Crystals of space group P-3m1: calculated densities of states near the Fermi level

For 12 crystals of space group P-3m1, the densities of states near the Fermi level were calculated with PBE in CP2K 2026.2. The values are collected in the following table. The crystal structures used in these calculations had previously been relaxed with PBEsol. The column with the mean atomic mass is derived from the formula and not from any calculation.

| crystal | mean atomic mass (u) | DOS within 0.2 eV of the Fermi level (states/eV per atom) |
|---|---|---|
| Co2IrSi6 | 53 | 0.334 |
| YSc2N3 | 37 | 0.023 |
| HfTa2O6 | 71 | 0.288 |
| HfTaAlC | 100 | 0.307 |
| AlPd2Si2 | 59 | 0.395 |
| Mg2Au3 | 128 | 0.331 |
| TaNb2P3 | 77 | 0.681 |
| TiTaAlC | 67 | 0.271 |
| Nb3CO2 | 54 | 0.378 |
| ZrTaAlC | 78 | 0.329 |
| VCo2Si6 | 37 | 0.379 |
| NbV2N3 | 39 | 0.722 |

With 0.722 states/eV per atom, the density of states near the Fermi level of NbV2N3 is the highest in the table. That of YSc2N3, 0.023 states/eV per atom, is the lowest. The values in the table reveal no clear connection between density of states near the Fermi level and mean atomic mass. Averaged over the 3 crystals that contain niobium, the density of states near the Fermi level is 0.594 states/eV per atom. For the remaining crystals the mean is 0.295 states/eV per atom. Co2IrSi6 and Mg2Au3 have nearly the same density of states near the Fermi level, 0.334 states/eV per atom and 0.331 states/eV per atom, but clearly different values of mean atomic mass, 53 u and 128 u.